### Minimum direct gap, effective electron mass and volume per atom of crystals that contain iron

With PBE in VASP, the minimum direct gap, effective electron mass and volume per atom were calculated for 6 crystals that contain iron. The results are listed in the table.

```
crystal	structure	minimum direct gap (eV)	electron mass (mₑ)	volume per atom (Å³)
CrFeO3	R32	0.43	2.836	9.917
TiFe2O5	Cmcm	0.66	2.075	11.678
Ga3Fe	P4_2/mnm	0.66	1.112	16.114
Cs2CdFeSi6N6	Fm-3m	1.94	0.824	28.287
TiFeTe	half-Heusler	1.44	0.691	16.946
FePb2H6	Fm-3m	0.84	0.678	11.284
```

The volume per atom ranges from 9.917 Å³ for CrFeO3 to 28.287 Å³ for Cs2CdFeSi6N6. A tendency is seen between minimum direct gap and volume per atom. Where the minimum direct gap is larger, the volume per atom is mostly larger too. One exception is FePb2H6 compared with Ga3Fe: FePb2H6 has the larger minimum direct gap of the two (0.84 eV against 0.66 eV), yet its volume per atom is smaller (11.284 Å³ against 16.114 Å³).